Crystals of space group P3m1 that contain silicon, computed volume per atom and formation energy

Below are the volume per atom and formation energy of 15 crystals of space group P3m1 that contain silicon, each obtained from a SevenNet-0 calculation in SevenNet.

| crystal | volume per atom (Å³) | formation energy (eV/atom) |
|---|---|---|
| Si4GeSnC4 | 13.41 | 0.221 |
| Ni3Si5As | 13.89 | −0.341 |
| Si3GeSn2C4 | 14.53 | 0.253 |
| SiSn2CO8 | 20.76 | −1.504 |
| SiGe2PbO8 | 22.95 | −1.557 |
| HfSi5Ge2C4 | 14.24 | 0.064 |
| Si3CO8 | 15.41 | −2.244 |
| Si3Ge2C | 17.20 | 0.258 |
| SiGe4Pb3 | 28.00 | 0.169 |
| TiSi5C6 | 10.86 | −0.276 |
| Ni3Si5Bi | 15.46 | −0.294 |
| HfSi3O8 | 20.07 | −2.925 |
| CoNiSi | 10.77 | −0.493 |
| SiGe4Sn3 | 27.78 | 0.072 |
| NbMoSiC | 13.56 | −0.328 |

No trend links the volume per atom to the formation energy among the listed crystals. Although Si3CO8 and Ni3Si5Bi are close in volume per atom (15.41 Å³ and 15.46 Å³), the formation energy of Si3CO8 is −2.244 eV/atom and that of Ni3Si5Bi is −0.294 eV/atom. The 3 crystals that contain nickel have a mean volume per atom of 13.37 Å³, the others one of 18.23 Å³. SiGe4Pb3 has the largest volume per atom in the table (28.00 Å³), and CoNiSi has the smallest volume per atom (10.77 Å³).